For 14 crystals with the Heusler structure that contain copper, the density, elastic constant C12 and elastic constant C44 were calculated in MACE with MACE-MPA-0, and the table collects the results.

| crystal | density (g/cm³) | C12 (GPa) | C44 (GPa) |
|---|---|---|---|
| AlCu2Ru | 8.1 | 184.37 | 109 |
| GaCoCu2 | 8.6 | 147.35 | 105 |
| Al2CoCu | 6.0 | 148.03 | 102 |
| Al2CuIr | 9.6 | 182.77 | 94 |
| ZrCu2Au | 10.9 | 130.36 | 94 |
| Al2CuRh | 6.9 | 155.61 | 93 |
| Ni2CuSn | 9.3 | 152.23 | 91 |
| TiTaCu2 | 10.1 | 151.27 | 82 |
| ZrAlCu2 | 6.7 | 109.05 | 78 |
| ZrCdCu2 | 8.3 | 94.12 | 75 |
| MnInCu2 | 8.1 | 101.80 | 72 |
| Li2CuSb | 5.2 | 47.32 | 45 |
| CuAg2Sn | 9.2 | 83.34 | 29 |
| CuAu2Sn | 13.1 | 103.86 | 4 |

Where the elastic constant C44 was higher, the elastic constant C12 was usually higher too. This did not hold for GaCoCu2 and Al2CuRh. GaCoCu2 had a higher elastic constant C44 (105 GPa, against 93 GPa for Al2CuRh), and yet its elastic constant C12 was lower: 147.35 GPa against 155.61 GPa. The mean elastic constant C12 was 155.97 GPa for the 5 crystals that contain aluminium, against 112.41 GPa for the rest. For elastic constant C12, the extremes were AlCu2Ru at 184.37 GPa and Li2CuSb at 47.32 GPa.